Crystals of space group P3m1 that contain bismuth: lattice parameter a, density and formation energy

Computed with vdW-DF-cx (SIESTA 5.4.2): lattice parameter a, density and formation energy for 9 crystals of space group P3m1 that contain bismuth. The mean atomic mass column is taken from the formula, not calculated.

| crystal | a (Å) | density (g/cm³) | mean atomic mass (u) | formation energy (eV/atom) |
|---|---|---|---|---|
| BiAsS2 | 3.936 | 6.023 | 87.01 | −0.2639 |
| BiAsSe2 | 4.063 | 6.835 | 110.46 | −0.2176 |
| BiPTe | 4.142 | 7.249 | 122.52 | 0.0690 |
| BiAsTe | 4.247 | 7.581 | 137.17 | −0.0480 |
| BiAsTe2 | 4.276 | 7.234 | 134.78 | −0.0904 |
| Ga2In2BiAs3 | 4.286 | 5.836 | 100.35 | −0.0971 |
| BiSbTe | 4.429 | 7.567 | 152.78 | −0.0970 |
| Ga2InBi2Sb | 4.574 | 6.508 | 132.33 | 0.0105 |
| In2Au3SnBi3 | 4.784 | 10.787 | 174.02 | −0.0252 |

Where the lattice parameter a is larger, the mean atomic mass is mostly higher as well. An exception: Ga2In2BiAs3 has a larger lattice parameter a than BiPTe (4.286 Å, 4.142 Å), and still its mean atomic mass is lower (100.35 u, 122.52 u). Ga2InBi2Sb and BiAsTe also break the trend: Ga2InBi2Sb has the larger lattice parameter a (4.574 Å against 4.247 Å), yet its mean atomic mass is lower (132.33 u against 137.17 u). In the series BiPTe 4.142 Å, BiAsTe 4.247 Å, BiSbTe 4.429 Å, the lattice parameter a increases with every step down the group.